For 13 crystals of three elements, the band gap on the k-point mesh, formation energy, net spin moment per atom and volume per atom were calculated in VASP 6.6.1 at the PBE+U level and are listed below. Zero stands for any gap under 0.1 eV.

```
crystal              gap on the k-point mesh (eV)  formation energy (eV/atom)  net moment per atom (μB)  volume per atom (Å³)
Li2GdZn9 (C2/m)                              0.00                      −0.224                     0.000                 15.92
Gd2FeNi3 (P6_3/mmc)                          0.00                      −0.248                     1.948                 16.13
Gd3Ni6Pb2 (Im-3m)                            0.00                      −0.248                     2.008                 18.22
Eu2Al5Ni3 (Ibam)                             0.00                      −0.391                     0.000                 18.01
EuGa3Pd (Cmcm)                               0.00                      −0.629                     0.000                 20.48
Gd2TlP2 (Cmc2_1)                             0.00                      −0.811                     2.950                 24.45
LiEuP (Pnma)                                 0.33                      −1.006                     2.333                 21.13
Mn4PtO5 (P2/m)                               0.00                      −1.525                     0.010                 13.32
Ni3SiO5 (P4/nmm)                             2.62                      −1.866                     0.000                 10.52
Mg4Fe6O13 (Fmm2)                             2.88                      −2.058                     0.000                 14.08
Ba5Mn5O14 (P-3m1)                            0.59                      −2.476                     0.708                 14.70
Gd2S2O (P2_1/c)                              2.50                      −2.912                     0.000                 20.32
NbMnF7 (P2_1/m)                              3.38                      −3.223                     0.556                 13.88
```

The highest formation energy in the table belongs to Li2GdZn9 (−0.224 eV/atom), the lowest to NbMnF7 (−3.223 eV/atom). Crystals with a larger band gap on the k-point mesh mostly have a lower formation energy, though not in every case. Compare Ni3SiO5 with Ba5Mn5O14. The band gap on the k-point mesh of Ni3SiO5 is larger (2.62 eV against 0.59 eV), yet its formation energy (−1.866 eV/atom) is higher than that of Ba5Mn5O14 (−2.476 eV/atom). Comparing Mg4Fe6O13 with Gd2S2O gives another exception. The band gap on the k-point mesh is larger for Mg4Fe6O13 (2.88 eV, compared with 2.50 eV for Gd2S2O), yet the formation energy of Mg4Fe6O13 is higher (−2.058 eV/atom, compared with −2.912 eV/atom for Gd2S2O).